# Crystals of space group P6_3mc: density and minimum direct gap

Values for density and minimum direct gap of 18 crystals of space group P6_3mc come from r2SCAN+D3(BJ) calculations run in VASP 6.6.1.

```
crystal,density (g/cm³),minimum direct gap (eV)
HfTeSe,7.609,0.9
CdI2,5.609,2.8
WTeSe,9.467,1.4
ZrS2,3.744,1.8
MoTeS,6.692,1.5
In2TeSe,5.516,0.6
In2SeS,5.042,1.1
SiSnC2,5.435,2.7
BiTeCl,6.229,1.5
SiPbC2,7.620,0.9
PbI2,5.929,2.7
HfS2,5.985,2.3
BiSeCl,6.031,1.6
GaSe,5.043,1.4
TiS2,3.201,0.6
ZrTeSe,5.783,0.9
Ag2IBr,5.942,1.5
MoSeS,6.005,1.6
```

The density ranges from 3.201 g/cm³ for TiS2 to 9.467 g/cm³ for WTeSe. Here the minimum direct gap and the density look unrelated. TiS2 3.201 g/cm³, ZrS2 3.744 g/cm³, HfS2 5.985 g/cm³: the density increases at each step down the group. Mean density: 6.883 g/cm³ for the 6 crystals that contain tellurium, 5.466 g/cm³ for the others.